## Crystals of space group Imm2 that contain sulfur: calculated band gaps

For 7 crystals of space group Imm2 that contain sulfur, the band gaps were computed with PBEsol. The program used was FLEUR MaX-R8.1. The table summarises the results. Only the mean atomic mass is not a calculated quantity here, as it follows from the formula.

| crystal | mean atomic mass (u) | band gap (eV) |
|---|---|---|
| Hg3SeS2 | 124.1 | 0.0 |
| Cd4HgS5 | 81.1 | 0.6 |
| Cd3SeS2 | 80.1 | 0.8 |
| Zn2HgS3 | 71.3 | 0.9 |
| Zn2CdS3 | 56.6 | 1.6 |
| Zn2BeS3 | 39.3 | 2.9 |
| NaLi5S3 | 17.1 | 3.3 |

Sorted by mean atomic mass, the crystals appear in exactly the reverse of the order they take when sorted by band gap. The band gap ranges from 0.0 eV for Hg3SeS2 to 3.3 eV for NaLi5S3.